### Band gap, electron affinity and ionisation energy across films that contain oxygen

The table lists 13 films that contain oxygen with their band gap, electron affinity and ionisation energy. I calculated all values with PBE+U in SIESTA 5.4.2. The geometries come from an earlier relaxation with PBEsol.

| crystal | crystal structure | film | band gap (eV) | electron affinity (eV) | ionisation energy (eV) |
|---|---|---|---|---|---|
| HfTiO4(100) | C2/m | 10.0 Å | 2.32 | 3.29 | 5.6 |
| Cs2NiO2(110) | I4/mmm | 6.2 Å | 2.75 | 0.74 | 3.5 |
| AlCoO3(11-20) | R-3 | 4.8 Å | 0.40 | 5.77 | 6.2 |
| LiCoO2(11-20) | P6_3mc | 5.6 Å | 0.63 | 4.30 | 4.9 |
| TiGeO4(010) | Cmmm | 9.6 Å | 1.12 | 6.16 | 7.3 |
| NaCoO2(11-20) | R-3m | 5.8 Å | 0.88 | 2.66 | 3.5 |
| ScIn2Cu3O6(010) | C2/m | 4.9 Å | 0.85 | 3.73 | 4.6 |
| Li2FeCoO4(010) | C2/m | 4.2 Å | 0.21 | 4.24 | 4.5 |
| ZrTiO4(100) | C2/m | 10.1 Å | 2.22 | 3.35 | 5.6 |
| TiO2(010) | Pbca | 13.8 Å | 2.79 | 4.87 | 7.7 |
| V2O5(010) | Pmmn | 17.3 Å | 1.36 | 4.98 | 6.3 |
| Ca3MnO4(010) | C2/m | 6.6 Å | 1.26 | 0.84 | 2.1 |
| Sr2ZrTiO6(100) | I4/m | 8.4 Å | 3.21 | 2.60 | 5.8 |

Of all entries, TiGeO4(010) shows the largest electron affinity, 6.16 eV. At the other end is Cs2NiO2(110), with 0.74 eV. The electron affinity and the ionisation energy tend to rise together in this table. Compare Li2FeCoO4(010) with Sr2ZrTiO6(100): Li2FeCoO4(010) has the larger electron affinity (4.24 eV versus 2.60 eV), but an ionisation energy (4.5 eV) that is lower than that of Sr2ZrTiO6(100) (5.8 eV).